This table gives calculated mean nearest-neighbour distance and formation energy for 9 crystals of space group P-6m2 that contain silicon. The calculations used WC and were run in SIESTA.

```
crystal	mean nearest-neighbour distance (Å)	formation energy (eV/atom)
Ti6AlSiC4	2.209	-0.9216
Co7Si4	2.273	-0.4083
Nb6AlSiC4	2.289	-0.6556
Ni7Si4	2.298	-0.5329
Hf6AlSiC4	2.358	-0.9392
Zr6AlSiC4	2.390	-0.9024
Ru7Si4	2.420	-0.1954
Pt7Si4	2.459	-0.4189
Ca3SiTe	3.085	-0.8440
```

By mean nearest-neighbour distance, Ca3SiTe comes out on top with 3.085 Å and Ti6AlSiC4 at the bottom with 2.209 Å. In this set, the mean nearest-neighbour distance and the formation energy seem to vary independently of each other. In the series Ti6AlSiC4 2.209 Å, Zr6AlSiC4 2.390 Å, Hf6AlSiC4 2.358 Å, one element moves down its group, but the mean nearest-neighbour distance neither rises nor falls throughout.